The table lists the density and mean nearest-neighbour distance of 8 crystals that contain cadmium, calculated with PBEsol in VASP. The mean atomic mass needs no calculation of the crystal. The formula gives it.

```
crystal	structure	density (g/cm³)	mean atomic mass (u)	mean nearest-neighbour distance (Å)
Cd7Ag	Fm-3m	9.227	111.84	3.05
ZnCd3Te2Se2	Cmm2	5.736	101.97	2.59
ZnCd2Ge	F-43m	7.761	90.71	2.93
ZnCdHg2S4	Amm2	6.211	88.40	2.43
Cd2P3Cl	C2/c	4.453	58.87	2.38
GaCd2AgO4	I-4	6.527	58.30	2.00
CaCdGeP2	P6_3mc	4.196	57.41	2.57
Mg2Zn3CdO6	Pmmm	6.106	37.76	2.12
```

At 3.05 Å, the mean nearest-neighbour distance of Cd7Ag is the largest. At 2.00 Å, that of GaCd2AgO4 is the smallest. Where the mean atomic mass is higher, the mean nearest-neighbour distance tends to be larger as well. Cd2P3Cl breaks this tendency: its mean atomic mass is higher than that of CaCdGeP2 (58.87 u against 57.41 u), yet its mean nearest-neighbour distance is smaller (2.38 Å against 2.57 Å). The mean atomic mass of GaCd2AgO4, 58.30 u, is close to that of CaCdGeP2, 57.41 u. The mean nearest-neighbour distance is not: 2.00 Å for GaCd2AgO4, 2.57 Å for CaCdGeP2.